# Volume per atom, density and density of states near the Fermi level across crystals that contain molybdenum

Calculations with PBE in SIESTA gave the volume per atom, density and density of states near the Fermi level listed here. The table holds 15 crystals that contain molybdenum. Mean atomic mass comes from the formula alone. No calculation is needed.

| crystal | structure | mean atomic mass (u) | volume per atom (Å³) | density (g/cm³) | DOS within 0.2 eV of the Fermi level (states/eV per atom) |
|---|---|---|---|---|---|
| TiMoN2 | P-6m2 | 43.0 | 9.989 | 7.141 | 0.3 |
| Ti3MoCN | Imm2 | 44.3 | 12.973 | 5.665 | 0.5 |
| Zr3MoC4 | C2/m | 52.2 | 12.287 | 7.056 | 0.4 |
| MoC | P6_3mc | 54.0 | 12.070 | 7.426 | 0.4 |
| Mo3Si5Ge | Cm | 55.7 | 14.005 | 6.599 | 0.1 |
| NbMoSi2Ge2 | F222 | 65.0 | 15.253 | 7.082 | 0.5 |
| Mo2N | CdI2 type | 68.6 | 12.299 | 9.267 | 0.8 |
| NiMo | CsCl type | 77.3 | 13.424 | 9.565 | 1.6 |
| VMoSe5 | I4mm | 77.4 | 36.625 | 3.509 | 0.7 |
| RuMo | R-3m | 98.5 | 14.883 | 10.991 | 1.1 |
| TaMo7 | C2/m | 106.6 | 16.124 | 10.976 | 0.6 |
| IrMo2 | fluorite | 128.0 | 18.165 | 11.705 | 1.0 |
| WMo | P4/nmm | 139.9 | 16.041 | 14.481 | 0.5 |
| TaW2Mo | Cmm2 | 161.1 | 16.555 | 16.163 | 0.4 |
| Re3Mo | P6_3/mmc | 163.6 | 15.208 | 17.868 | 1.1 |

VMoSe5 has the largest volume per atom, at 36.625 Å³. TiMoN2 has the smallest, at 9.989 Å³. Crystals with a larger volume per atom mostly have a higher mean atomic mass as well. Compare VMoSe5 with Re3Mo. VMoSe5 has the larger volume per atom: 36.625 Å³ against 15.208 Å³. Its mean atomic mass is lower, though: 77.4 u against 163.6 u. The volume per atom of NbMoSi2Ge2 is 15.253 Å³. For Re3Mo, it is 15.208 Å³, nearly the same. But the mean atomic mass values are 65.0 u and 163.6 u.